## Table of calculated volume per atom, Debye temperature, formation energy and Young's modulus: crystals that contain silver

The table lists the volume per atom, Debye temperature, formation energy and Young's modulus of 19 crystals that contain silver, calculated with SevenNet-l3i5 in SevenNet.

```json
[
  {"crystal": "Co2NiAg (I4/mmm)", "volume per atom (Å³)": 12.7, "elastic Debye temperature (K)": 379, "formation energy (eV/atom)": 0.31, "Young's modulus (GPa)": 174.62},
  {"crystal": "NiAg (R-3m)", "volume per atom (Å³)": 14.7, "elastic Debye temperature (K)": 295, "formation energy (eV/atom)": 0.30, "Young's modulus (GPa)": 118.35},
  {"crystal": "CoAg (Cmmm)", "volume per atom (Å³)": 14.5, "elastic Debye temperature (K)": 258, "formation energy (eV/atom)": 0.26, "Young's modulus (GPa)": 92.95},
  {"crystal": "InCu2Ag (Pm)", "volume per atom (Å³)": 16.0, "elastic Debye temperature (K)": 194, "formation energy (eV/atom)": 0.02, "Young's modulus (GPa)": 53.65},
  {"crystal": "InAg9SnSb (P4mm)", "volume per atom (Å³)": 19.6, "elastic Debye temperature (K)": 133, "formation energy (eV/atom)": 0.00, "Young's modulus (GPa)": 30.29},
  {"crystal": "Ag8Sn (I4/mmm)", "volume per atom (Å³)": 18.7, "elastic Debye temperature (K)": 154, "formation energy (eV/atom)": -0.01, "Young's modulus (GPa)": 40.28},
  {"crystal": "Ni2Cu3AgSn2 (Pm)", "volume per atom (Å³)": 14.7, "elastic Debye temperature (K)": 225, "formation energy (eV/atom)": -0.03, "Young's modulus (GPa)": 69.38},
  {"crystal": "InAg2AuPd (R3m)", "volume per atom (Å³)": 18.5, "elastic Debye temperature (K)": 159, "formation energy (eV/atom)": -0.10, "Young's modulus (GPa)": 49.76},
  {"crystal": "Zr4Ti4Ag3Hg (I4mm)", "volume per atom (Å³)": 19.7, "elastic Debye temperature (K)": 247, "formation energy (eV/atom)": -0.11, "Young's modulus (GPa)": 81.86},
  {"crystal": "LiTlAg2 (I4/mmm)", "volume per atom (Å³)": 19.1, "elastic Debye temperature (K)": 142, "formation energy (eV/atom)": -0.12, "Young's modulus (GPa)": 32.97},
  {"crystal": "MgAg (CsCl type)", "volume per atom (Å³)": 18.6, "elastic Debye temperature (K)": 190, "formation energy (eV/atom)": -0.24, "Young's modulus (GPa)": 37.07},
  {"crystal": "GaAgHg2S4 (Pmn2_1)", "volume per atom (Å³)": 24.6, "elastic Debye temperature (K)": 188, "formation energy (eV/atom)": -0.33, "Young's modulus (GPa)": 43.43},
  {"crystal": "Ga2CuAgTe2S2 (C2)", "volume per atom (Å³)": 25.0, "elastic Debye temperature (K)": 206, "formation energy (eV/atom)": -0.37, "Young's modulus (GPa)": 45.88},
  {"crystal": "ZrAg2PbTe4 (Cmm2)", "volume per atom (Å³)": 36.3, "elastic Debye temperature (K)": 78, "formation energy (eV/atom)": -0.41, "Young's modulus (GPa)": 9.46},
  {"crystal": "AlGa3Ag4Se8 (C2)", "volume per atom (Å³)": 25.7, "elastic Debye temperature (K)": 195, "formation energy (eV/atom)": -0.50, "Young's modulus (GPa)": 42.09},
  {"crystal": "Mg2GaAgS4 (Pmn2_1)", "volume per atom (Å³)": 22.6, "elastic Debye temperature (K)": 284, "formation energy (eV/atom)": -0.97, "Young's modulus (GPa)": 50.49},
  {"crystal": "GaInAg2O4 (P2/c)", "volume per atom (Å³)": 13.9, "elastic Debye temperature (K)": 308, "formation energy (eV/atom)": -1.13, "Young's modulus (GPa)": 92.41},
  {"crystal": "Al2AgAuO4 (C2/m)", "volume per atom (Å³)": 11.5, "elastic Debye temperature (K)": 422, "formation energy (eV/atom)": -1.94, "Young's modulus (GPa)": 165.24},
  {"crystal": "LiTa2AgO6 (R3)", "volume per atom (Å³)": 11.9, "elastic Debye temperature (K)": 382, "formation energy (eV/atom)": -2.33, "Young's modulus (GPa)": 141.19}
]
```

Where the Debye temperature is higher, the Young's modulus is mostly higher too. AlGa3Ag4Se8 departs from this tendency: its Debye temperature is higher than that of InAg2AuPd (195 K against 159 K), yet its Young's modulus is lower (42.09 GPa against 49.76 GPa). Of all entries, Al2AgAuO4 reaches the highest Debye temperature (422 K), while ZrAg2PbTe4 shows the lowest (78 K). Some of the crystals here exist only on paper, and calculations like these do not tell which of them can be made.